### Crystals that contain hafnium and their calculated maximum zone-centre phonon frequency without LO shift and minimum direct gap

Calculations with PBE in VASP 6.6.1 supply the maximum zone-centre phonon frequency without LO shift and minimum direct gap of the 16 crystals that contain hafnium shown below.

\begin{tabular}{lrrr}
\hline
crystal & structure & max. phonon at Γ, no LO shift (cm⁻¹) & minimum direct gap (eV) \\
\hline
ZrHfSi2O8 & I-4m2 & 979.6 & 5.0 \\
HfSi3O8 & P3 & 1190.7 & 5.0 \\
HfGeO4 & P6\_3mc & 995.2 & 4.5 \\
HfSiO4 & I-4m2 & 781.3 & 4.1 \\
NaLaHf2O6 & Amm2 & 772.3 & 4.0 \\
ZrHfO4 & P-42\_1m & 763.6 & 3.7 \\
HfSnO4 & F-43m & 940.3 & 3.7 \\
CsLaHf2O6 & P4/mmm & 736.0 & 3.5 \\
BaSrZrHfO6 & Pmmm & 777.2 & 3.5 \\
SrHf2PbO6 & P4/mmm & 756.7 & 3.2 \\
ZrHfPb2O6 & R3m & 776.5 & 3.1 \\
BaCaHfTiO6 & F-43m & 804.9 & 2.4 \\
HfTiO4 & P-4m2 & 680.3 & 2.4 \\
HfSnO3 & cubic perovskite & 565.5 & 1.8 \\
HfS2 & Fd-3m & 323.6 & 0.7 \\
HfPbO4 & P-4m2 & 606.6 & 0.6 \\
\hline
\end{tabular}

Crystals with a larger minimum direct gap tend, on the whole, to have a higher maximum zone-centre phonon frequency without LO shift as well. An exception is found in ZrHfO4 and BaCaHfTiO6. The minimum direct gap of ZrHfO4 is larger (3.7 eV against 2.4 eV), but its maximum zone-centre phonon frequency without LO shift, at 763.6 cm⁻¹, is lower than that of BaCaHfTiO6, at 804.9 cm⁻¹. The maximum zone-centre phonon frequency without LO shift ranges from 323.6 cm⁻¹ for HfS2 to 1190.7 cm⁻¹ for HfSi3O8.